Computed elastic constant C12 and Fermi velocity of crystals of three elements

The table below lists the elastic constant C12 and Fermi velocity of 17 crystals of three elements, all calculated with PBE in the unnamed plane-wave code.

| crystal | C12 (GPa) | mean Fermi velocity (×10⁵ m/s) |
|---|---|---|
| ZrMoN2 (R-3m) | 207.5 | 4.8 |
| TiCo2Mo (Heusler) | 166.8 | 3.1 |
| NiCu2Sn (F-43m) | 129.8 | 8.4 |
| TiBeCo2 (Heusler) | 126.2 | 3.2 |
| LiZnPt2 (P4/mmm) | 118.3 | 8.0 |
| Zn2CuAu (Heusler) | 117.4 | 13.6 |
| ZnCu2Ag (Heusler) | 113.7 | 12.2 |
| AlCo2W (P4/mmm) | 103.5 | 3.9 |
| Zn2AgAu (Heusler) | 102.9 | 14.1 |
| Fe2CoPd (P4/mmm) | 88.5 | 3.5 |
| TaSiC2 (P-4m2) | 87.8 | 4.1 |
| TiAlCo2 (P4/mmm) | 86.4 | 3.1 |
| LiAl2Co (Heusler) | 83.7 | 5.2 |
| MnAg2Sn (Heusler) | 81.8 | 7.1 |
| Li2GaPt (F-43m) | 74.4 | 8.5 |
| ZnCuO2 (P-4m2) | 73.7 | 1.9 |
| Li2TiAl (Heusler) | 43.3 | 3.3 |

The values did not reveal any clear link between the elastic constant C12 and the Fermi velocity. A nearly equal elastic constant C12 did not mean a similar Fermi velocity: Li2GaPt (74.4 GPa) and ZnCuO2 (73.7 GPa) gave a Fermi velocity of 8.5 ×10⁵ m/s and 1.9 ×10⁵ m/s, respectively. In this set, the elastic constant C12 was highest for ZrMoN2, with 207.5 GPa, and lowest for Li2TiAl, with 43.3 GPa. Averaged over the 4 crystals that contain aluminium, the elastic constant C12 was 79.2 GPa. For the other crystals, the mean was 114.5 GPa.